For 16 films with (10-10) faces, the work function and density of states near the Fermi level were calculated with r2SCAN in VASP, and the results are collected in the following table. The crystal structures had been relaxed beforehand with PBEsol.

| crystal | crystal structure | film | work function (eV) | DOS within 0.2 eV of the Fermi level (states/eV per atom) |
|---|---|---|---|---|
| Y(10-10) | hcp | 9.3 Å | 3.4 | 1.74 |
| ZrRu2(10-10) | P6_3/mmc | 13.3 Å | 3.8 | 1.21 |
| YMg2(10-10) | P6_3/mmc | 5.2 Å | 3.4 | 1.19 |
| Tc(10-10) | hcp | 4.7 Å | 4.5 | 1.09 |
| NbReSi(10-10) | P-62m | 5.9 Å | 4.5 | 0.86 |
| HfRe2(10-10) | P6_3/mmc | 9.0 Å | 4.0 | 0.85 |
| Ta5NbN6(10-10) | P-62m | 4.5 Å | 4.7 | 0.84 |
| MgPdO2(10-10) | R-3m | 3.5 Å | 4.9 | 0.73 |
| LaZnPd2(10-10) | P6_3/mmc | 3.8 Å | 3.2 | 0.63 |
| TiNbC2(10-10) | R-3m | 5.4 Å | 4.0 | 0.60 |
| ScAgGe(10-10) | P-62m | 9.8 Å | 4.3 | 0.50 |
| In3Ni2(10-10) | P-3m1 | 7.5 Å | 4.4 | 0.44 |
| PtSn(10-10) | – | 7 Å, Sn at the surface | 4.4 | 0.43 |
| Mg5In(10-10) | P-62m | 19.2 Å | 3.5 | 0.42 |
| IrSn(10-10) | NiAs type | 10.4 Å | 4.5 | 0.42 |
| Ba2TiMnSe5S(10-10) | – | 12 Å, S at the surface | 4.1 | 0.19 |

For these crystals, knowledge of the density of states near the Fermi level gives no clear indication of the work function. Among the crystals listed, Y(10-10) has the highest density of states near the Fermi level, at 1.74 states/eV per atom, whereas the lowest density of states near the Fermi level, 0.19 states/eV per atom, belongs to Ba2TiMnSe5S(10-10).